We calculated volume per atom, density of states near the Fermi level and band gap for 10 crystals that contain fluorine with PBEsol in VASP, and the results are collected in the table below.

| crystal | structure | volume per atom (Å³) | DOS within 0.2 eV of the Fermi level (states/eV per atom) | band gap (eV) |
|---|---|---|---|---|
| Rb2AgPdF6 | Fm-3m | 16.05 | 0.372 | 0.0 |
| In2F | CdI2 type | 20.04 | 0.257 | 0.0 |
| K2LiF6 | P-62m | 13.93 | 1.784 | 0.0 |
| MnCrF4 | Cmmm | 12.50 | 0.360 | 0.0 |
| TaPF | Cmmm | 15.95 | 0.414 | 0.0 |
| Li2NbF6 | P-31m | 10.73 | 1.490 | 0.0 |
| ScZn2Te3F | P-6m2 | 20.69 | 0.142 | 0.0 |
| Ti2NClF2 | Pmmm | 13.23 | 0.424 | 0.0 |
| AlSbP2F2 | P2/m | 18.63 | 0.268 | 0.0 |
| CuF2 | P2_1/c | 11.22 | 0.853 | 0.0 |

Sorting by volume per atom mostly sorts by density of states near the Fermi level in reverse: crystals with a larger volume per atom generally show a lower density of states near the Fermi level. Compare K2LiF6 with MnCrF4: K2LiF6 has the larger volume per atom, 13.93 Å³ against 12.50 Å³, and still its density of states near the Fermi level is higher, 1.784 states/eV per atom against 0.360 states/eV per atom. The volume per atom is largest for ScZn2Te3F, at 20.69 Å³, and smallest for Li2NbF6, at 10.73 Å³.

Whether all of these crystals can be made is not something these calculations reveal, and some of them have only been described on paper.